This memo covers 9 point defects in crystals that contain chlorine. For each, defect formation energy and outward shift of the neighbours were calculated with SevenNet-l3i5, using SevenNet.

```
crystal,crystal structure,defect,defect formation energy (eV),mean outward shift of neighbours (Å)
LiCl,Immm,"Cl vacancy, +1.6% biaxial strain in the (110) plane, cell of 31 atoms",2.90,0.157
CsCl,CsCl type,"Cs vacancy, cell of 31 atoms",-0.68,0.110
Cs2Tl2Cl3F3,R3m,"Cs vacancy (12-fold site), cell of 29 atoms",4.08,0.057
MgH4Cl2O2,C2/m,"O vacancy, cell of 35 atoms",3.53,-0.640
CsMgCl3,P6_3/mmc,"Cs vacancy, cell of 29 atoms",3.96,0.048
CaClF,–,"F vacancy (site 1 of 3), sheet, cell of 35 atoms",4.46,0.133
AlCl3,R-3c,"Cl vacancy, cell of 31 atoms",1.93,0.256
Na6BrCl5,C2/m,"Br-on-Cl antisite (site 1 of 3), cell of 36 atoms",0.43,0.072
Li4BrCl3,R-3m,"Cl-on-Br antisite, cell of 32 atoms",-0.47,-0.081
```

No clear link between the outward shift of the neighbours and the defect formation energy appears in these results. The defect formation energy ranges from −0.68 eV for the Cs vacancy in CsCl to 4.46 eV for the F vacancy in CaClF.

The defects are neutral. Their energies are for atoms exchanged with the pure elements.